Minimum optical phonon frequency, band gap and maximum zone-centre phonon frequency without LO shift for a set of crystals of four elements

The following table contains the minimum optical phonon frequency, band gap and maximum zone-centre phonon frequency without LO shift of 6 crystals of four elements. All values are calculated, using PBE+D3(BJ) in VASP 6.6.1.

| crystal | min. optical phonon at Γ (cm⁻¹) | band gap (eV) | max. phonon at Γ, no LO shift (cm⁻¹) |
|---|---|---|---|
| WMoTe2Se2 (Pmn2_1) | 20 | 0.0 | 297.9 |
| TaWSe2S2 (P-6m2) | 24 | 0.0 | 407.9 |
| GaBiTe2Se (R3m) | 28 | 0.0 | 173.5 |
| WMoSe2S2 (R3m) | 30 | 0.6 | 439.2 |
| ZnBeTeSe (Pmm2) | 42 | 1.4 | 417.0 |
| GaBPN (R3m) | 172 | 0.8 | 903.8 |

For the 3 entries that contain tungsten, the band gap averages 0.2 eV. The remaining entries average 0.7 eV. A larger band gap generally goes together with a higher minimum optical phonon frequency in this table. Comparing ZnBeTeSe with GaBPN gives a counterexample. The band gap is larger for ZnBeTeSe (1.4 eV against 0.8 eV), while the minimum optical phonon frequency is lower (42 cm⁻¹ against 172 cm⁻¹).